Results for films with (001) faces: work function and density of states near the Fermi level

This table holds work function and density of states near the Fermi level of 14 films with (001) faces, each computed with HSE06 using the unnamed code. Before these runs, all structures were relaxed using r2SCAN.

| crystal | crystal structure | film | work function (eV) | DOS within 0.2 eV of the Fermi level (states/eV per atom) |
|---|---|---|---|---|
| AuO(001) | C2/c | 7.7 Å | 5.902 | 0.4 |
| CuPSe(001) | Pnma | 10.7 Å | 5.338 | 0.4 |
| NbPt8(001) | I4/mmm | 5.9 Å | 5.258 | 0.6 |
| AlPd8(001) | I4/mmm | 5.8 Å | 5.025 | 0.7 |
| HfCo4Ge6(001) | I-42m | 4.3 Å | 5.019 | 0.4 |
| NbNi4P2(001) | P4_2/mnm | 7.0 Å | 4.752 | 0.4 |
| Sr2AlO4(001) | I4/mmm | 12.4 Å | 4.675 | 0.7 |
| CaRu4Sn6(001) | I-42m | 9.8 Å | 4.666 | 0.4 |
| InAu3Sb2(001) | I4/mmm | 8.6 Å | 4.594 | 0.3 |
| V4W3(001) | I4/mmm | 10.6 Å | 4.231 | 0.8 |
| Ta8Au(001) | I4/mmm | 6.8 Å | 4.072 | 0.7 |
| Nb2W(001) | I4/mmm | 9.7 Å | 3.897 | 0.8 |
| Ta4NbC4(001) | I4/m | 4.4 Å | 3.386 | 0.4 |
| CrAl(001) | P4/nmm | 11.6 Å | 3.247 | 0.1 |

The work function spans 3.247 eV (CrAl(001)) to 5.902 eV (AuO(001)). No clear link between the density of states near the Fermi level and the work function is visible here.